### Young's modulus, bulk modulus and mean nearest-neighbour distance of crystals of space group Pm

The table lists the Young's modulus, bulk modulus and mean nearest-neighbour distance of 11 crystals of space group Pm, calculated with MACE-MPA-0 in MACE 0.3.16.

```
crystal        Young's modulus (GPa)  bulk modulus (GPa)  mean nearest-neighbour distance (Å)
Cd2Pb2Te2SeS                   20.96               13.72                               2.7608
BiSb2As5Te6                    40.32               33.93                               2.8544
ZnSnS2                         29.42               38.78                               2.4269
Ga3InSb3P                      61.80               48.81                               2.5588
NiAg11Sn3Sb                    47.78               67.97                               2.8914
Ba2SrPb3O9                     61.74               90.98                               2.2991
Zr2TiNiSi4                    104.09              128.56                               2.4895
Pd2PtIrSi2Ge2                 153.89              150.93                               2.4581
Co2NiPdSi3Ge                  188.12              167.21                               2.3044
Co2PdIrSi4                    193.37              173.92                               2.3226
Zr4HfTiN6                     337.85              256.37                               2.2342
```

As a tendency, a higher bulk modulus goes with a higher Young's modulus. ZnSnS2 and BiSb2As5Te6 run against this: ZnSnS2 has the higher bulk modulus (38.78 GPa against 33.93 GPa), yet its Young's modulus is lower, 29.42 GPa against 40.32 GPa. Of all the entries, Zr4HfTiN6 has the highest Young's modulus, at 337.85 GPa. The lowest Young's modulus, 20.96 GPa, is found for Cd2Pb2Te2SeS.